We calculated the effective hole mass and effective electron mass of 8 crystals that contain aluminium with PBEsol, using VASP 6.6.1. The table collects the results.

| crystal | structure | hole mass (mₑ) | electron mass (mₑ) |
|---|---|---|---|
| ScAlB2N4 | P1 | 1.23 | 0.957 |
| YAl2InO6 | R3 | 1.56 | 0.371 |
| Al8As5P3 | Amm2 | 0.29 | 0.310 |
| Y2AlGaN4 | Cm | 3.25 | 0.199 |
| Al2Cu2TeSeS2 | P1 | 0.42 | 0.172 |
| GaAlSb2 | Pmc2_1 | 0.12 | 0.129 |
| AlGa5As4P2 | R3 | 0.18 | 0.105 |
| Al3Ga2Sb4As | Imm2 | 0.11 | 0.056 |

The effective electron mass ranges from 0.056 mₑ for Al3Ga2Sb4As up to 0.957 mₑ for ScAlB2N4. Crystals with a larger effective hole mass mostly have a larger effective electron mass too. Compare Y2AlGaN4 and ScAlB2N4. The effective hole mass of Y2AlGaN4 is larger, 3.25 mₑ against 1.23 mₑ, but its effective electron mass is smaller: 0.199 mₑ against 0.957 mₑ. The 4 crystals that contain gallium have a mean effective electron mass of 0.122 mₑ. The others average 0.453 mₑ.